For 6 films that contain nitrogen, the table gives the ionisation energy and minimum direct gap, all calculated in SIESTA at the PBEsol+D3 level. Before these calculations, all structures had been relaxed with PBE.

| crystal | crystal structure | film | ionisation energy (eV) | minimum direct gap (eV) |
|---|---|---|---|---|
| InN(11-20) | wurtzite | 5.4 Å | 5.126 | 0.369 |
| InAlN2(11-20) | R3m | 6.7 Å | 5.251 | 1.183 |
| Sn3N4(0001) | P6_3/m | 6.9 Å | 5.685 | 0.190 |
| AlN(110) | zinc blende | 9.3 Å | 5.723 | 2.883 |
| Si3N4(0001) | P6_3/m | 7.3 Å | 5.728 | 1.716 |
| AlGa5N6(10-10) | P31m | 14.4 Å | 5.880 | 1.988 |

The minimum direct gap and the ionisation energy mostly move together, so a larger minimum direct gap usually means a higher ionisation energy. Compare InN(11-20) with Sn3N4(0001). Although the minimum direct gap of InN(11-20) is larger (0.369 eV against 0.190 eV), its ionisation energy is lower, at 5.126 eV against 5.685 eV. The 3 crystals that contain aluminium have a mean minimum direct gap of 2.018 eV, the others one of 0.758 eV.